## Calculated density and mean nearest-neighbour distance of crystals of space group R-3m

We calculated the density and mean nearest-neighbour distance of 17 crystals of space group R-3m with PET-OMAD-S, using UPET 0.3.1, and list them in the following table. The listed mean atomic mass derives from composition alone, not from the calculations.

```
crystal   density (g/cm³)  mean atomic mass (u)  mean nearest-neighbour distance (Å)
MgB12C2             2.559                    12                                1.673
K2CaC2O6            2.639                    22                                1.662
Si4Ge               2.998                    37                                2.358
Mg4InSb             3.584                    56                                2.856
Sr2BBrN2            3.848                    49                                2.046
LiTiO2              4.064                    22                                2.053
Mg3ZnO4             4.438                    25                                2.109
SiGe3               4.640                    61                                2.419
NaBiF4              5.620                    51                                2.340
Nb2SiC              6.750                    56                                2.315
ZnPbS2              6.891                    84                                2.650
Zr4HfCN4            8.542                    61                                2.267
Hf2Ti3N5            9.313                    57                                2.152
SnPb                9.619                   163                                3.411
NaPt4Sb2           12.742                   150                                2.695
Ta4VC5             13.185                    83                                2.177
AlW3               15.521                   145                                2.755
```

K2CaC2O6 sits at the bottom of the mean nearest-neighbour distance range with 1.662 Å, and SnPb at the top with 3.411 Å. Across the table, a higher mean atomic mass and a larger mean nearest-neighbour distance generally occur together. Hf2Ti3N5 runs against this trend: its mean atomic mass is higher than that of Si4Ge (57 u against 37 u), yet its mean nearest-neighbour distance is smaller (2.152 Å against 2.358 Å). The same kind of exception is seen for Ta4VC5 relative to Mg4InSb. The mean atomic mass of Ta4VC5 is higher at 83 u versus 56 u, yet its mean nearest-neighbour distance of 2.177 Å is smaller than the 2.856 Å found for Mg4InSb.